**Elastic constant C11 and maximum zone-centre phonon frequency without LO shift of crystals of space group R3m**

Listed below are 13 crystals of space group R3m together with their elastic constant C11 and maximum zone-centre phonon frequency without LO shift. All values were obtained from MACE-MPA-0 calculations performed in MACE 0.3.16.

| crystal | C11 (GPa) | max. phonon at Γ, no LO shift (cm⁻¹) |
|---|---|---|
| NbSi6C7 | 390.1 | 854 |
| HfTi2V2N5 | 378.6 | 528 |
| NbCrSiC | 242.4 | 442 |
| AlIn3SbN3 | 139.4 | 538 |
| GaInAsN | 129.8 | 448 |
| Al2In3As3P2 | 112.2 | 404 |
| Li4HgRh2Pb | 108.8 | 357 |
| BSbAsP | 104.4 | 392 |
| GaInSb2 | 78.1 | 194 |
| ZnSiSb2 | 71.2 | 333 |
| AlSbP2 | 69.3 | 380 |
| Cu4SnAs10 | 67.3 | 234 |
| In5B2Sb7 | 67.3 | 470 |

A higher maximum zone-centre phonon frequency without LO shift goes, for most of the crystals, with a higher elastic constant C11. In5B2Sb7 and Li4HgRh2Pb run against the tendency: with a maximum zone-centre phonon frequency without LO shift of 470 cm⁻¹ against 357 cm⁻¹, In5B2Sb7 has the higher maximum zone-centre phonon frequency without LO shift, whereas its elastic constant C11, 67.3 GPa against 108.8 GPa, is lower.

Averaged over the 3 crystals that contain silicon, the maximum zone-centre phonon frequency without LO shift is 543 cm⁻¹, while the remaining crystals average 394 cm⁻¹. NbSi6C7 shows the highest maximum zone-centre phonon frequency without LO shift in the set, 854 cm⁻¹, while GaInSb2 shows the lowest, 194 cm⁻¹. A similar maximum zone-centre phonon frequency without LO shift does not imply a similar elastic constant C11: HfTi2V2N5 (528 cm⁻¹, 378.6 GPa) and AlIn3SbN3 (538 cm⁻¹, 139.4 GPa) are an example.